For this numerical experiment the defect formation energy and density of states near the Fermi level of 12 point defects in crystals that contain platinum were calculated with r2SCAN, using VASP, and the results are collected in the following table.

```json
[
  {"crystal": "ThPt2", "crystal structure": "cubic Laves", "defect": "Pt vacancy, cell of 23 atoms", "defect formation energy (eV)": 2.7, "DOS within 0.4 eV of the Fermi level (states/eV per atom)": 0.75},
  {"crystal": "ThPt2Si2", "crystal structure": "P4/nmm", "defect": "Si interstitial, cell of 31 atoms", "defect formation energy (eV)": 3.5, "DOS within 0.4 eV of the Fermi level (states/eV per atom)": 0.32},
  {"crystal": "YGa3Pt", "crystal structure": "I-4m2", "defect": "Y-on-Pt antisite, cell of 25 atoms", "defect formation energy (eV)": 2.6, "DOS within 0.4 eV of the Fermi level (states/eV per atom)": 0.34},
  {"crystal": "Al2Pt", "crystal structure": "antifluorite", "defect": "Al vacancy, cell of 23 atoms", "defect formation energy (eV)": 1.1, "DOS within 0.4 eV of the Fermi level (states/eV per atom)": 0.40},
  {"crystal": "SrGa2NiPt", "crystal structure": "P4/nmm", "defect": "Ga vacancy (4-fold site), cell of 29 atoms", "defect formation energy (eV)": 1.7, "DOS within 0.4 eV of the Fermi level (states/eV per atom)": 0.49},
  {"crystal": "Pt2Mo", "crystal structure": "Immm", "defect": "Mo vacancy, cell of 26 atoms", "defect formation energy (eV)": 1.4, "DOS within 0.4 eV of the Fermi level (states/eV per atom)": 0.64},
  {"crystal": "Fe7Pt", "crystal structure": "Im-3m", "defect": "N interstitial, cell of 33 atoms", "defect formation energy (eV)": 0.5, "DOS within 0.4 eV of the Fermi level (states/eV per atom)": 0.51},
  {"crystal": "Zr2PtIr3Si4", "crystal structure": "P-4m2", "defect": "Ir vacancy (5-fold site), cell of 39 atoms", "defect formation energy (eV)": 2.7, "DOS within 0.4 eV of the Fermi level (states/eV per atom)": 0.35},
  {"crystal": "Ti4Ni3PtSi4", "crystal structure": "Pm", "defect": "Ni vacancy (site 1 of 3), cell of 23 atoms", "defect formation energy (eV)": 2.5, "DOS within 0.4 eV of the Fermi level (states/eV per atom)": 0.53},
  {"crystal": "Ni3PtSi4", "crystal structure": "Pm", "defect": "Pt-on-Ni antisite (site 2 of 3), cell of 32 atoms", "defect formation energy (eV)": -0.3, "DOS within 0.4 eV of the Fermi level (states/eV per atom)": 0.27},
  {"crystal": "Tl2Pt", "crystal structure": "I4/mcm", "defect": "H interstitial, cell of 25 atoms", "defect formation energy (eV)": 0.4, "DOS within 0.4 eV of the Fermi level (states/eV per atom)": 0.40},
  {"crystal": "NbPt2Si3", "crystal structure": "Pmc2_1", "defect": "Pt vacancy (10-fold site), cell of 23 atoms", "defect formation energy (eV)": 2.6, "DOS within 0.4 eV of the Fermi level (states/eV per atom)": 0.34}
]
```

Across this table, the density of states near the Fermi level and the defect formation energy show no clear relation to each other. The 5 crystals that contain silicon have a mean density of states near the Fermi level of 0.36 states/eV per atom, while the remaining crystals average 0.50 states/eV per atom.